Here are the minimum direct gaps I calculated for 13 crystals that contain potassium, using mBJ as implemented in VASP. The geometries come from an earlier relaxation with PBEsol, not from these calculations. The column with the mean atomic mass needs no calculation, as it is fixed by the formula.

```
crystal,mean atomic mass (u),minimum direct gap (eV)
KHClF (Ima2),23.6,9.0
KRhO2 (R-3m),43.5,3.0
KYS2 (R-3m),48.0,4.0
KLiTa2O6 (R3),50.4,4.2
KLaSn2O6 (I-42m),51.1,3.0
KTaO3 (R-3),53.6,6.0
KCdP (P4/nmm),60.8,1.9
KYPb2O6 (I-42m),63.8,0.6
K2SnSe3 (P-1),72.3,2.6
KCdAs (P4/nmm),75.5,1.4
KCdSb (P4/nmm),91.1,0.4
K2Te3 (Pnma),92.2,1.3
KCdBi (P4/nmm),120.2,0.2
```

The minimum direct gap and the mean atomic mass broadly run against each other here, so that a larger minimum direct gap usually comes with a lower mean atomic mass. Not every pair fits, though. KTaO3 has a minimum direct gap of 6.0 eV and KRhO2 one of 3.0 eV, so KTaO3 is the one with the larger minimum direct gap, and still its mean atomic mass of 53.6 u is higher than the 43.5 u of KRhO2.